**The density, bulk modulus, Poisson's ratio and Debye temperature of crystals of three elements**

The table lists the density, bulk modulus, Poisson's ratio and Debye temperature of 7 crystals of three elements, calculated with PBEsol in SIESTA 5.4.2.

| crystal | density (g/cm³) | bulk modulus (GPa) | Poisson's ratio | elastic Debye temperature (K) |
|---|---|---|---|---|
| KNaH2 (P4/mmm) | 1.45 | 17.31 | 0.19 | 381.8 |
| Zn2SeS (P3m1) | 4.70 | 72.03 | 0.33 | 290.5 |
| Re3MoO12 (Im-3m) | 6.59 | 252.52 | 0.28 | 622.7 |
| YScN2 (P4/mmm) | 5.22 | 182.03 | 0.19 | 722.8 |
| NiAg5Sn2 (Pmm2) | 9.99 | 112.10 | 0.37 | 234.8 |
| Al2AsP (R3m) | 3.02 | 76.98 | 0.27 | 442.0 |
| HfZn3Ga3 (R-3m) | 7.96 | 85.25 | 0.25 | 320.5 |

The highest density belongs to NiAg5Sn2, at 9.99 g/cm³. The lowest density belongs to KNaH2, at 1.45 g/cm³. Crystals with a higher density tend to have a higher bulk modulus as well, though not without exception. The trend does not hold for NiAg5Sn2 and Re3MoO12. Although NiAg5Sn2 has the higher density, 9.99 g/cm³ compared with 6.59 g/cm³, its bulk modulus of 112.10 GPa is lower than that of Re3MoO12, 252.52 GPa.